# Crystals of space group P6_3mc that contain iron and their formation energy, band gap on the k-point mesh and volume per atom

The table below lists the formation energy, band gap on the k-point mesh and volume per atom of 13 crystals of space group P6_3mc that contain iron, calculated with PBE+U in VASP. Gaps under 0.1 eV are given as zero. Unlike the other columns, the mean atomic mass follows from the formula alone and was not calculated.

```
crystal      formation energy (eV/atom)  gap on the k-point mesh (eV)  volume per atom (Å³)  mean atomic mass (u)
FeAg6O4                           -0.42                          0.00                 15.25                 69.73
RbFe4SbO7                         -1.62                          0.21                 13.82                 41.74
Sr3FeRe2O9                        -2.49                          0.00                 13.10                 55.67
Ba3Fe2WO9                         -2.59                          2.61                 14.05                 56.77
Na3Tl3FeO4                        -1.15                          0.00                 18.54                 72.90
BaLaFe4O7                         -2.21                          1.79                 15.80                 47.05
Rb6FeO4                           -1.28                          0.65                 26.02                 57.51
Fe2Ni3GeO8                        -1.55                          2.02                 10.51                 34.89
K6FeO4                            -1.35                          0.00                 21.49                 32.22
Eu2FeSb2                          -0.52                          0.00                 29.57                120.66
Fe6SiO8                           -1.49                          0.98                 15.19                 32.74
Eu3Ho5Ga3Fe                       -0.22                          0.00                 26.92                128.80
Na6FeO4                           -1.44                          0.11                 14.79                 23.43
```

The band gap on the k-point mesh shows no steady trend along Na6FeO4 0.11 eV, K6FeO4 0.00 eV, Rb6FeO4 0.65 eV, where a single element is replaced by the next one down its group. In general, a larger band gap on the k-point mesh goes with a lower formation energy in this table, though not in every case. This does not hold for Rb6FeO4 and Sr3FeRe2O9. The band gap on the k-point mesh of Rb6FeO4 is larger (0.65 eV against 0.00 eV), while its formation energy is higher (-1.28 eV/atom against -2.49 eV/atom). Some of these crystals exist only on paper, and calculations like these cannot tell which of them can be made.